### Survey of gap between filled and empty levels, distance to the site's neighbours and change in volume per atom in point defects in crystals that contain oxygen

The table below lists the gap between filled and empty levels, distance to the site's neighbours and change in volume per atom of 7 point defects in crystals that contain oxygen, all calculated with HSE06 in the unnamed code.

| crystal | crystal structure | defect | gap between filled and empty levels (eV) | mean distance to neighbours (Å) | change in volume (%) |
|---|---|---|---|---|---|
| ScNbO4 | P2/c | 12.5% V | 4.3 | 1.91 | -1.0 |
| Al4CO4 | Cmc2_1 | 12.5% Pb | 1.6 | 2.30 | 5.9 |
| ScVO4 | I4_1/a | Bi-doped, cell of 24 atoms | 3.6 | 1.98 | 4.0 |
| HfO2 | P4_2/nmc | 6.25% W | 3.1 | 2.02 | -0.8 |
| ZnO | zinc blende | Te-doped, cell of 32 atoms | 1.6 | 2.49 | 5.9 |
| SnO2 | rutile | 6.25% Se | 1.5 | 2.45 | 6.1 |
| Ta2O5 | Pmmn | 6.25% V | 3.3 | 1.92 | -0.8 |

The gap between filled and empty levels spans from 1.5 eV for SnO2 with 6.25% Se up to 4.3 eV for ScNbO4 with 12.5% V. On the whole, the distance to the site's neighbours and the gap between filled and empty levels run against each other: where the distance to the site's neighbours is larger, the gap between filled and empty levels tends to be smaller. Compare Bi-doped ScVO4 with Ta2O5 with 6.25% V: the distance to the site's neighbours is larger for Bi-doped ScVO4 (1.98 Å against 1.92 Å), while the gap between filled and empty levels is larger (3.6 eV against 3.3 eV).